The lattice parameter a, band gap and density of crystals of space group I4/mcm that contain tellurium

For 9 crystals of space group I4/mcm that contain tellurium, the lattice parameter a, band gap and density were calculated with r2SCAN using the unnamed code, and the results are collected in the table below. Whereas the other quantities were calculated, the mean atomic mass is fixed by the chemical formula.

```
crystal   a (Å)  mean atomic mass (u)  band gap (eV)  density (g/cm³)
InTlTe2  8.6574                   144          0.919            6.994
KAlTe2   8.6700                    80          2.159            4.074
AlInTe2  8.6138                    99          0.159            5.266
InTe     8.5994                   121          0.194            6.041
NaInTe2  8.3811                    98          1.016            5.126
RbInTe2  8.9588                   114          1.477            5.056
NaGaTe2  8.2447                    87          0.562            4.958
KInTe2   8.7314                   102          1.364            4.824
ZnPbTe2  8.0260                   132          0.193            7.652
```

In most cases, a larger lattice parameter a is accompanied by a larger band gap. Compared with NaGaTe2, AlInTe2 has the larger lattice parameter a (8.6138 Å against 8.2447 Å) and nevertheless the smaller band gap (0.159 eV against 0.562 eV), contrary to the tendency.